For 6 point defects in crystals that contain sulfur, the table gives defect formation energy and gap between filled and empty levels as calculated with PBE+D3(BJ) in Quantum ESPRESSO 7.5.

```json
[
  {"crystal": "Ga4SeS3", "crystal structure": "P3m1", "defect": "Ga interstitial, cell of 33 atoms", "defect formation energy (eV)": 1.7, "gap between filled and empty levels (eV)": 0.00},
  {"crystal": "InS", "crystal structure": "R3m", "defect": "In vacancy (site 1 of 2), cell of 27 atoms", "defect formation energy (eV)": 1.6, "gap between filled and empty levels (eV)": 0.00},
  {"crystal": "Sb2S3", "crystal structure": "R-3m", "defect": "S-on-Sb antisite, +1.5% biaxial strain in the (0001) plane, cell of 35 atoms", "defect formation energy (eV)": 1.2, "gap between filled and empty levels (eV)": 0.00},
  {"crystal": "Sb6Te8S", "crystal structure": "C2/m", "defect": "Te interstitial, cell of 31 atoms", "defect formation energy (eV)": 2.2, "gap between filled and empty levels (eV)": 0.00},
  {"crystal": "In4Te2SeS", "crystal structure": "P3m1", "defect": "S vacancy, cell of 31 atoms", "defect formation energy (eV)": 2.7, "gap between filled and empty levels (eV)": 0.14},
  {"crystal": "Sn2SeS3", "crystal structure": "P3m1", "defect": "Sn vacancy (next to 6 S), −1% biaxial strain in the (0001) plane, cell of 23 atoms", "defect formation energy (eV)": 3.5, "gap between filled and empty levels (eV)": 0.76}
]
```

The Sn vacancy in Sn2SeS3 has the highest defect formation energy, 3.5 eV, and the S-on-Sb antisite in Sb2S3 the lowest, 1.2 eV. In most cases, the crystals with the higher defect formation energy also have the larger gap between filled and empty levels. Averaged over the 3 crystals that contain selenium, the defect formation energy is 2.6 eV, against 1.7 eV for the others.

The energies given are for neutral defects whose atoms come from or go to the pure elements.